### Calculated maximum atomic spin moment and density of states near the Fermi level for crystals of space group Cmmm

I used CP2K with PBE to calculate the maximum atomic spin moment and density of states near the Fermi level of the 11 crystals of space group Cmmm in this table.

| crystal | max. spin moment of an atom (μB) | DOS within 0.2 eV of the Fermi level (states/eV per atom) |
|---|---|---|
| VCrO4 | 2.552 | 0.3 |
| TiVO4 | 1.093 | 0.5 |
| VMnO4 | 3.140 | 0.3 |
| Cr4CN3 | 2.740 | 0.8 |
| PtRuO4 | 0.340 | 0.6 |
| TiCrO4 | 2.229 | 0.2 |
| Al3CoNi2 | 0.475 | 0.5 |
| FeNi2 | 2.965 | 0.8 |
| NbCrO4 | 2.921 | 0.1 |
| FeCo | 2.701 | 0.8 |
| Co3Rh | 1.793 | 1.2 |

The maximum atomic spin moment ranges from 0.340 μB for PtRuO4 to 3.140 μB for VMnO4. There is no clear tendency linking density of states near the Fermi level and maximum atomic spin moment among these entries.